**Data on crystals that contain iridium: density of states near the Fermi level, formation energy and volume per atom**

Listed here are 9 crystals that contain iridium together with their density of states near the Fermi level, formation energy and volume per atom, which were computed with PBEsol using VASP. The mean atomic mass listed in the table is not a result of the calculations but follows directly from the chemical formula.

```
crystal    structure  DOS within 0.2 eV of the Fermi level (states/eV per atom)  formation energy (eV/atom)  volume per atom (Å³)  mean atomic mass (u)
PdIr           P-3m1                                                      1.563                      0.0719                 14.35                   149
Pd2RhIr         C2/m                                                      1.467                      0.0917                 14.10                   127
Co3IrRu         I4mm                                                      1.264                      0.0871                 11.78                    94
Sc2Ir         I4/mcm                                                      1.171                     -0.7579                 19.58                    94
PdIr5          P-3m1                                                      1.013                      0.0301                 14.13                   178
LiTiIr2      Heusler                                                      0.541                     -0.6202                 13.26                   110
Sr2TiIrO6       I4/m                                                      0.429                     -2.5187                 11.97                    51
AgIrGe2       Pmn2_1                                                      0.334                     -0.0595                 16.47                   111
Al6Pt3Ir        P3m1                                                      0.255                     -0.9501                 15.77                    94
```

- Of all the crystals in the table, Pd2RhIr shows the highest formation energy (0.0917 eV/atom) and Sr2TiIrO6 the lowest (-2.5187 eV/atom).
- In general, a higher density of states near the Fermi level goes along with a higher formation energy in this set.
- This is not without exceptions. Sc2Ir, whose density of states near the Fermi level of 1.171 states/eV per atom is higher than that of AgIrGe2 (0.334 states/eV per atom), has a formation energy of -0.7579 eV/atom, which is lower than the -0.0595 eV/atom of AgIrGe2.
- A mean formation energy of 0.0646 eV/atom is found for the 3 crystals that contain palladium, against -0.8032 eV/atom for all other entries.